## The mean nearest-neighbour distance, density of states near the Fermi level and band gap of films with (001) faces that contain oxygen

The table below lists the mean nearest-neighbour distance, density of states near the Fermi level and band gap of 7 films with (001) faces that contain oxygen, all calculated at the PBEsol level with VASP.

```
crystal         crystal structure                     film  mean nearest-neighbour distance (Å)  DOS within 0.2 eV of the Fermi level (states/eV per atom)  band gap (eV)
LiTiO2(001)              I4_1/amd                    6.3 Å                                1.994                                                       0.25           0.00
AuO2(001)                I4_1/amd                    7.1 Å                                2.086                                                       1.10           0.00
CdO(001)                rock salt                   11.8 Å                                2.347                                                       0.19           0.00
Ba2RuO4(001)               I4/mmm                    6.7 Å                                2.215                                                       0.60           0.00
MgFeCoO3(001)                   –  13 Å, Co at the surface                                2.101                                                       0.73           0.00
Li2TiFeO4(001)                  –   8 Å, Fe at the surface                                1.994                                                       0.32           0.00
WO2(001)                   rutile                    4.0 Å                                1.947                                                       0.28           0.00
```

No evident connection between the density of states near the Fermi level and the mean nearest-neighbour distance emerges from these values. The mean nearest-neighbour distance is largest for CdO(001), with 2.347 Å, and smallest for WO2(001), with 1.947 Å.